Below, 19 crystals of two elements are compared by their density of states near the Fermi level and Fermi velocity, each calculated with PBE as implemented in SIESTA 5.4.2. The geometries were taken from an earlier relaxation carried out with PBEsol.

| crystal | structure | DOS within 0.2 eV of the Fermi level (states/eV per atom) | mean Fermi velocity (×10⁵ m/s) |
|---|---|---|---|
| InAg3 | Cu3Au type | 0.285 | 12.851 |
| Si3C | R3m | 0.227 | 8.108 |
| WMo | Cmmm | 0.529 | 7.819 |
| WP | WC type | 0.372 | 6.961 |
| ScB2 | P6/mmm | 0.302 | 6.057 |
| NbRh3 | Cu3Au type | 0.561 | 5.267 |
| OsMo | WC type | 0.828 | 4.989 |
| VPt2 | Immm | 0.677 | 4.678 |
| NiSe | NiAs type | 0.645 | 4.338 |
| CoPt | R-3m | 1.014 | 4.015 |
| FePd | R-3m | 0.855 | 3.913 |
| CoCu | R-3m | 0.920 | 3.597 |
| TaN | wurtzite | 0.211 | 3.236 |
| MnCo3 | R-3m | 1.096 | 2.929 |
| FeNi3 | R-3m | 1.156 | 2.814 |
| TiS | NiAs type | 0.561 | 2.770 |
| AlFe3 | Fm-3m | 0.822 | 2.702 |
| MnCo3 | Cu3Au type | 1.350 | 2.683 |
| YSc | WC type | 1.894 | 2.619 |

At one end of the range sits YSc, with a density of states near the Fermi level of 1.894 states/eV per atom. At the other end is TaN, with 0.211 states/eV per atom. Broadly, crystals with a higher density of states near the Fermi level tend to have a lower Fermi velocity. NbRh3 does not fit this tendency: its density of states near the Fermi level is higher than that of TaN (0.561 states/eV per atom against 0.211 states/eV per atom), yet its Fermi velocity is higher (5.267 ×10⁵ m/s against 3.236 ×10⁵ m/s). Likewise, the density of states near the Fermi level of CoPt (1.014 states/eV per atom) is higher than that of TiS (0.561 states/eV per atom), even though the Fermi velocity of CoPt is higher: 4.015 ×10⁵ m/s against 2.770 ×10⁵ m/s.